## Table of maximum atomic spin moments for crystals of space group P2/c

The table lists the maximum atomic spin moments of 6 crystals of space group P2/c, calculated with r2SCAN in VASP. Structure relaxation was done separately, with PBE+U, before these runs. No calculation is needed for the mean atomic mass, since the formula determines it.

| crystal | mean atomic mass (u) | max. spin moment of an atom (μB) |
|---|---|---|
| CsV2MnO7 | 37 | 3.7 |
| CrNiCu2O4 | 38 | 2.8 |
| RbV2MnO7 | 32 | 3.7 |
| KV2MnO7 | 28 | 3.7 |
| Rb2VCrF8 | 35 | 2.9 |
| RbScV2O7 | 31 | 0.0 |

For the 3 entries that contain manganese, the mean maximum atomic spin moment comes to 3.7 μB. The other entries average 1.9 μB. The maximum atomic spin moment does not follow the mean atomic mass in any clear way here.